Minimum direct gap and volume per atom of crystals that contain antimony

The values in the following table are minimum direct gap and volume per atom for 13 crystals that contain antimony, all computed with AM05 in VASP.

<table>
<tr><th>crystal</th><th>minimum direct gap (eV)</th><th>volume per atom (Å³)</th></tr>
<tr><td>Ga3Sb2P (Imm2)</td><td>0.2</td><td>25.5</td></tr>
<tr><td>Ca6BiSbN2 (Fm-3m)</td><td>0.3</td><td>22.6</td></tr>
<tr><td>Al4In4Sb3AsP4 (R3m)</td><td>0.3</td><td>26.5</td></tr>
<tr><td>Ca3SbN (Pm-3m)</td><td>0.3</td><td>22.3</td></tr>
<tr><td>AlGa2Sb3 (I-4m2)</td><td>0.4</td><td>29.0</td></tr>
<tr><td>Al2GaSb2As (P3m1)</td><td>0.4</td><td>27.1</td></tr>
<tr><td>Al2SbP (R3m)</td><td>0.4</td><td>24.7</td></tr>
<tr><td>KNa2Sb (Heusler)</td><td>0.7</td><td>29.1</td></tr>
<tr><td>GaPb2SbO6 (P4/mmm)</td><td>0.8</td><td>12.6</td></tr>
<tr><td>Al3Sb2P (Imm2)</td><td>0.9</td><td>26.1</td></tr>
<tr><td>Al3SbAs2 (I-4m2)</td><td>1.1</td><td>25.0</td></tr>
<tr><td>KLi2Sb (Heusler)</td><td>1.7</td><td>23.0</td></tr>
<tr><td>ScPb2SbO6 (Fm-3m)</td><td>2.7</td><td>13.2</td></tr>
</table>

Minimum direct gap and volume per atom do not appear to be connected in any clear way here. The largest minimum direct gap in the table belongs to ScPb2SbO6 (2.7 eV), the smallest to Ga3Sb2P (0.2 eV).